The density, mean nearest-neighbour distance and band gap of 9 crystals that contain zinc are given below. These values come from calculations with PBE+U+D3(BJ) in the unnamed code. Note on the mass column: it comes from the formula alone, not from the calculations.

| crystal | mean atomic mass (u) | density (g/cm³) | mean nearest-neighbour distance (Å) | band gap (eV) |
|---|---|---|---|---|
| Mg5ZnO6 (P4/mmm) | 23.6 | 4.15 | 2.10 | 3.236 |
| Mg5ZnSe6 (P4/mmm) | 55.1 | 4.63 | 2.68 | 0.670 |
| ZnTe (zinc blende) | 96.5 | 5.65 | 2.64 | 1.351 |
| Zn4Te3S (P-43m) | 84.5 | 5.41 | 2.48 | 1.171 |
| Zn4TeS3 (P-43m) | 60.7 | 4.66 | 2.39 | 1.406 |
| ZnCdTeSe (Pmm2) | 96.1 | 5.62 | 2.58 | 0.615 |
| Zn2TeS (P-4m2) | 72.6 | 5.08 | 2.44 | 1.069 |
| Mg3Zn2HgO6 (C2) | 41.7 | 5.41 | 2.00 | 1.174 |
| ZnS (zinc blende) | 48.7 | 4.13 | 2.33 | 2.316 |

For ZnTe the density is 5.65 g/cm³, the highest value in the table. For ZnS it is 4.13 g/cm³, the lowest value. Compare any two crystals in the table. In most cases, the one with the higher density also has the higher mean atomic mass.

An exception to the trend: Mg3Zn2HgO6 has a higher density than Zn4TeS3 (5.41 g/cm³ against 4.66 g/cm³), but a lower mean atomic mass (41.7 u against 60.7 u). Here Zn4TeS3 has heavier atoms than Mg3Zn2HgO6. One might therefore expect Zn4TeS3 to be denser. But its atoms occupy 21.6 Å³ each, against 12.8 Å³ for Mg3Zn2HgO6. The extra volume more than offsets the extra mass.